What follows is a table of mean nearest-neighbour distance and density for 9 crystals that contain mercury, computed with SevenNet-l3i5 in SevenNet. Unlike the other columns, the mean atomic mass follows from the formula alone.

| crystal | structure | mean atomic mass (u) | mean nearest-neighbour distance (Å) | density (g/cm³) |
|---|---|---|---|---|
| CaMg2HgO4 | R3m | 44.16 | 2.247 | 6.085 |
| Mg2Hg3O5 | Imm2 | 73.04 | 2.083 | 7.635 |
| Ba2MnHgO4 | P4/mmm | 74.27 | 2.277 | 6.640 |
| HgSnCO | R3m | 86.83 | 2.109 | 8.348 |
| CdHgS2 | R3m | 94.28 | 2.582 | 5.863 |
| HgCdSe2 | P3m1 | 117.74 | 2.699 | 6.425 |
| MnHg | CsCl type | 127.76 | 2.887 | 11.455 |
| Hg4TeSeS2 | Cm | 134.13 | 2.647 | 7.356 |
| Hg4TeSe3 | P3m1 | 145.86 | 2.736 | 7.458 |

There is a tendency for mean nearest-neighbour distance and mean atomic mass to rise together: where the mean nearest-neighbour distance is larger, the mean atomic mass is usually higher too. Not every crystal follows the trend. For CaMg2HgO4 the mean nearest-neighbour distance is 2.247 Å, larger than the 2.083 Å of Mg2Hg3O5, and still its mean atomic mass (44.16 u) is lower than that of Mg2Hg3O5 (73.04 u). MnHg has the largest mean nearest-neighbour distance here (2.887 Å), and Mg2Hg3O5 the smallest (2.083 Å).